# Crystals of 5 elements, formation energy and mean nearest-neighbour distance

This table holds calculated formation energy and mean nearest-neighbour distance for 21 crystals of 5 elements. The method was PET-OMat-S, and the program was UPET.

\begin{tabular}{lrrr}
\hline
crystal & structure & formation energy (eV/atom) & mean nearest-neighbour distance (Å) \\
\hline
ZrSiGe3SnN8 & Pm & -0.3429 & 1.853 \\
TaWMo2CN3 & P3m1 & -0.4874 & 2.170 \\
Ni3PdIr4Si5Ge3 & Pm & -0.4899 & 2.396 \\
NiPd2PtSi3Ge & Pm & -0.5038 & 2.409 \\
In2CuAgSe2S2 & P-4 & -0.4428 & 2.454 \\
MgZn2CdSe3S & Cm & -0.8399 & 2.468 \\
Mg2Zn3SnSe3S3 & P31m & -0.7757 & 2.480 \\
Cd2Cu3AgSn2Se8 & C2 & -0.3617 & 2.503 \\
AlGaIn4As2P4 & C222 & -0.2968 & 2.513 \\
Al5CoNi2PtRu & Amm2 & -0.7172 & 2.515 \\
CuAgHgSnSe4 & I-4 & -0.2601 & 2.519 \\
MnAl5Co2AuPt & Pm & -0.5294 & 2.529 \\
YScIn4As5N & P3m1 & -0.3318 & 2.557 \\
Zr2Hf4Ni3Pt3Ge6 & Pmm2 & -0.8501 & 2.596 \\
GaInCd4Ag2Se8 & Amm2 & -0.5283 & 2.597 \\
In2CdSnAs2P2 & Fmm2 & -0.1690 & 2.599 \\
In8CdHgSb8Se2 & Cm & -0.1700 & 2.803 \\
Ba4Y2ScInSe10 & Cm & -1.7712 & 2.823 \\
CaYScTe2Se2 & P2/m & -1.6204 & 2.832 \\
ScGe2Sb3Te4Se4 & C222 & -0.2782 & 2.860 \\
GeSnBiSb3Te8 & Pm & -0.0238 & 2.958 \\
\hline
\end{tabular}

Formation energy ranges from -1.7712 eV/atom for Ba4Y2ScInSe10 to -0.0238 eV/atom for GeSnBiSb3Te8. In these data, formation energy does not follow mean nearest-neighbour distance in any clear way. Split by whether they contain yttrium, the crystals give mean formation energies of -1.2411 eV/atom for the 3 that do and -0.4482 eV/atom for the others. With mean nearest-neighbour distance 2.823 Å for Ba4Y2ScInSe10 and 2.860 Å for ScGe2Sb3Te4Se4, the two are close, yet their formation energies differ clearly: -1.7712 eV/atom against -0.2782 eV/atom.